Here are 11 crystals that contain selenium with their effective electron mass and formation energy. The values were calculated with r2SCAN+D3(BJ), using GPAW. Unlike the other columns, the mean atomic mass is simply worked out from the formula and is not a computed result.

| crystal | mean atomic mass (u) | electron mass (mₑ) | formation energy (eV/atom) |
|---|---|---|---|
| TiSnSeS3 (P3m1) | 57.0 | 0.817 | −1.0036 |
| Hf2TeSeS2 (P-1) | 104.6 | 0.524 | −1.5837 |
| ZrHf3Se3S5 (Pm) | 85.3 | 0.510 | −1.7723 |
| Sn3Se5S (P31m) | 87.0 | 0.346 | −0.4691 |
| Ga8Se7S (Pm) | 71.4 | 0.225 | −0.7033 |
| In4SeS3 (P-3m1) | 79.3 | 0.165 | −0.7386 |
| Ga7InSe7S (P3m1) | 74.2 | 0.163 | −0.6881 |
| Ga2In2Te2SeS (Cm) | 91.9 | 0.137 | −0.5402 |
| Ga3InSe4 (P3m1) | 80.0 | 0.135 | −0.6656 |
| GaInSe2 (P-6m2) | 85.6 | 0.130 | −0.6584 |
| BiSb3Te5Se (R3m) | 129.1 | 0.128 | −0.1900 |

As a rough guide, the crystals whose effective electron mass is larger are mostly the ones whose formation energy is lower. The tendency does not hold for Sn3Se5S and Ga7InSe7S. Although Sn3Se5S has a larger effective electron mass (0.346 mₑ against 0.163 mₑ), its formation energy (−0.4691 eV/atom) is higher than that of Ga7InSe7S (−0.6881 eV/atom). Averaged over the 5 crystals that contain indium, the effective electron mass is 0.146 mₑ. For the remaining crystals the mean is 0.425 mₑ. TiSnSeS3 has the largest effective electron mass in the table, at 0.817 mₑ. The smallest effective electron mass belongs to BiSb3Te5Se, at 0.128 mₑ. Keep in mind that calculations like these don't tell us whether all of these crystals can actually be made. Some of them exist only on paper.